### Calculated band gaps of crystals that contain phosphorus

The following values of band gaps for 9 crystals that contain phosphorus are calculated, not measured. The calculations used PBE+D3 as implemented in CP2K. Before these calculations, the structures had been relaxed using PBEsol. No calculation is needed for the mean atomic mass, which is determined by the formula.

| crystal | structure | band gap (eV) | mean atomic mass (u) |
|---|---|---|---|
| Al2GaP3 | I-4m2 | 1.63 | 36 |
| Al5In2P7 | I-4m2 | 1.49 | 42 |
| Al3As2P | Cc | 1.48 | 44 |
| Al5As4P | R3m | 1.47 | 47 |
| Al3As2P | Cm | 1.44 | 44 |
| Al2Ga2AsP3 | Pm | 1.29 | 45 |
| Ga8As7P | P3m1 | 0.55 | 70 |
| Bi4PIO4 | C2/m | 0.22 | 106 |
| CdAu3P6 | C2 | 0.00 | 89 |

There is a broad tendency for the mean atomic mass to fall as the band gap rises, with some exceptions. Al5As4P does not follow this pattern: its band gap is larger than that of Al3As2P (Cm) (1.47 eV against 1.44 eV), yet its mean atomic mass is higher (47 u against 44 u). The 6 crystals that contain aluminium have a mean band gap of 1.47 eV. For the remainder the mean is 0.26 eV. The band gap is largest for Al2GaP3, at 1.63 eV, and smallest for CdAu3P6, at 0.00 eV. Band gaps calculated with PBE+D3 are usually smaller than measured ones.